For 10 sulfur-doped crystals that contain tellurium, the gap between filled and empty levels and substitution energy were determined by calculation. The method was PBEsol and the code was VASP.

```
crystal      crystal structure                            defect  gap between filled and empty levels (eV)  substitution energy (eV)
MgTe                  wurtzite         S-doped, cell of 36 atoms                                      2.27                     -0.95
Cd3HgTe4                 P-43m         S-doped, cell of 32 atoms                                      0.22                     -0.21
InBi2SbTe6                   –  S-doped, sheet, cell of 20 atoms                                      0.37                     -0.13
Cd8Te3Se5                   Cm         S-doped, cell of 32 atoms                                      0.13                     -0.03
ZnCd2Te2Se                P3m1         S-doped, cell of 24 atoms                                      0.31                     -0.03
Ca4Te3Se                 Pm-3m         S-doped, cell of 32 atoms                                      1.46                      0.02
CdHg4Te5                   R3m         S-doped, cell of 30 atoms                                      0.00                      0.09
SbAs3Te4Se2                 Pm         S-doped, cell of 40 atoms                                      0.00                      0.10
AgAuTe4                   P2/c         S-doped, cell of 24 atoms                                      0.00                      0.17
CdHg2Te2Se                P3m1         S-doped, cell of 24 atoms                                      0.00                      0.17
```

In broad terms, the substitution energy tends to be lower where the gap between filled and empty levels is larger. One exception is S-doped Ca4Te3Se relative to S-doped Cd3HgTe4. The gap between filled and empty levels is 1.46 eV for S-doped Ca4Te3Se and 0.22 eV for S-doped Cd3HgTe4, but the substitution energy of S-doped Ca4Te3Se, 0.02 eV, is higher than the -0.21 eV of S-doped Cd3HgTe4. The 5 crystals that contain cadmium have a mean gap between filled and empty levels of 0.13 eV, compared with 0.82 eV for the remainder. Only neutral defects are considered, and their energies correspond to atoms being exchanged with the pure elements.